# Calculated volume per atom and formation energy of crystals of three elements

For 11 crystals of three elements, volume per atom and formation energy were calculated with LDA using GPAW 26.7.0. The results are given below.

```
crystal,structure,volume per atom (Å³),formation energy (eV/atom)
Ge2Pb3C,P3m1,26.04,0.8031
Ga2AsP,Ima2,21.16,-0.3431
ZrMoS4,P-6m2,18.73,-1.2237
ZrHfAs4,Pmn2_1,18.05,-0.8964
Ta3Ag3Sn2,P4mm,17.54,0.0631
NbPt2Si3,Pmc2_1,14.83,-0.7163
Co2PdS4,spinel,14.64,-0.6615
Cu5AgSn2,Pm,14.10,0.0138
TaMoN,P4/nmm,11.87,-1.0591
TaNb2C3,P-6m2,11.08,-0.2390
MoBC,P-6m2,8.23,0.2992
```

In this table, volume per atom and formation energy appear unrelated. The largest volume per atom in the table belongs to Ge2Pb3C (26.04 Å³), the smallest to MoBC (8.23 Å³).